# The defect formation energy, outward shift of the neighbours, maximum shift of a host atom and maximum gap near the Fermi level of carbon vacancies

My calculations with PBEsol in GPAW gave the defect formation energy, outward shift of the neighbours, maximum shift of a host atom and maximum gap near the Fermi level of the 8 carbon vacancies shown in the table.

```
crystal	crystal structure	defect	defect formation energy (eV)	mean outward shift of neighbours (Å)	max. shift of a host atom (Å)	max. gap near the Fermi level (eV)
SiC3	R3m	C vacancy (next to 4 C), −0.75% biaxial strain in the (0001) plane, cell of 27 atoms	4.8	0.227	0.347	0.6
SiC	wurtzite	C vacancy, cell of 47 atoms	4.3	-0.043	0.101	1.7
TiSi4C5	R3m	C vacancy (site 5 of 5), cell of 39 atoms	3.3	0.055	0.067	0.7
Si3Ge2C5	R3m	C vacancy (site 2 of 5), cell of 39 atoms	2.7	0.081	0.179	0.2
Si2GeSnC4	Pm	C vacancy (next to 1 Ge, 1 Si and 2 Sn), cell of 31 atoms	1.0	-0.070	0.231	0.8
Mg3TeC	Pm-3m	C vacancy, cell of 39 atoms	1.3	0.061	0.061	0.8
SiC5	P3m1	C vacancy (site 2 of 5), +0.75% biaxial strain in the (0001) plane, cell of 53 atoms	0.6	-0.403	1.521	0.3
SiSnC2	P3m1	C vacancy (next to 1 Si and 3 Sn), cell of 35 atoms	1.0	-0.102	0.160	0.8
```

As far as I can see, the defect formation energy tends to be higher where the outward shift of the neighbours is larger, with some exceptions. I noticed at least one case that does not fit. With 0.081 Å, the outward shift of the neighbours of the C vacancy in Si3Ge2C5 is larger than the −0.043 Å of the C vacancy in SiC, but the defect formation energy of the C vacancy in Si3Ge2C5 is lower, at 2.7 eV against 4.3 eV. Of all the crystals in the table, the C vacancy in SiC3 has the highest defect formation energy (4.8 eV) and the C vacancy in SiC5 the lowest (0.6 eV). The defect energies are for neutral defects, with atoms taken from or added to the pure elements.